# Overview of formation energy and mean nearest-neighbour distance in crystals that contain carbon

The table lists the formation energy and mean nearest-neighbour distance of 12 crystals that contain carbon, calculated with r2SCAN in GPAW 26.7.0.

```
crystal      structure  formation energy (eV/atom)  mean nearest-neighbour distance (Å)
Ge3C5               Cm                       0.695                                 1.78
Sn3C5            P-43m                       1.148                                 1.86
Si5Ge4C5            Cm                       0.483                                 1.92
TiWC            Pna2_1                      -0.549                                 2.10
TaNb2W3C5           Cm                      -0.325                                 2.11
Zr3Al3C5      P6_3/mmc                      -0.741                                 2.14
HfVCN              R3m                      -1.141                                 2.16
Nb6CN2           P-31m                      -0.928                                 2.17
Nb4CN3           Pm-3m                      -1.016                                 2.21
Ti3Nb3Al2C4       P3m1                      -0.814                                 2.26
Nb4AlC3       P6_3/mmc                      -0.707                                 2.28
Ta2PC         P6_3/mmc                      -0.858                                 2.31
```

The mean nearest-neighbour distance ranges from 1.78 Å for Ge3C5 to 2.31 Å for Ta2PC. In general, a higher formation energy goes with a smaller mean nearest-neighbour distance in this table.

Nb4AlC3 is an exception to this: its formation energy is higher than that of HfVCN (-0.707 eV/atom against -1.141 eV/atom), yet its mean nearest-neighbour distance is larger (2.28 Å against 2.16 Å). Ti3Nb3Al2C4 and Nb6CN2 also run against the tendency. The formation energy of Ti3Nb3Al2C4 is higher, at -0.814 eV/atom compared with -0.928 eV/atom, but its mean nearest-neighbour distance, 2.26 Å, is larger than that of Nb6CN2 (2.17 Å).